Computed mean nearest-neighbour distance and density for a set of crystals that contain silver

We begin with a table of 10 crystals that contain silver. It shows the mean nearest-neighbour distance and density of each crystal, calculated in SIESTA 5.4.2 with vdW-DF-C09.

| crystal | structure | mean nearest-neighbour distance (Å) | density (g/cm³) |
|---|---|---|---|
| CdAg3 | Cu3Au type | 2.9101 | 10.387 |
| ScAg4 | I4/m | 2.8877 | 9.171 |
| LaAg2 | cubic Laves | 3.0354 | 8.805 |
| LaInAg2 | Heusler | 3.0833 | 8.637 |
| Mg2AgAu | P4/mmm | 2.8407 | 8.317 |
| AgBr | rock salt | 2.8388 | 6.815 |
| Ag4I2BrCl | I4mm | 2.7422 | 6.233 |
| CaAgGe | P-62m | 2.8256 | 5.854 |
| GaAgSe2 | I-42d | 2.5010 | 5.507 |
| V2AgHO6 | R3 | 1.6994 | 4.835 |

The mean nearest-neighbour distance ranges from 1.6994 Å for V2AgHO6 to 3.0833 Å for LaInAg2. The table suggests a connection between mean nearest-neighbour distance and density. Crystals with a larger mean nearest-neighbour distance usually show a higher density as well.

The tendency does not hold for every pair. Compare LaInAg2 and CdAg3: LaInAg2 has the larger mean nearest-neighbour distance (3.0833 Å against 2.9101 Å), while its density is lower (8.637 g/cm³ against 10.387 g/cm³). Compare Mg2AgAu with CaAgGe. With a mean nearest-neighbour distance of 2.8407 Å and 2.8256 Å respectively, they are very close in this respect, whereas the density is 8.317 g/cm³ for Mg2AgAu and 5.854 g/cm³ for CaAgGe.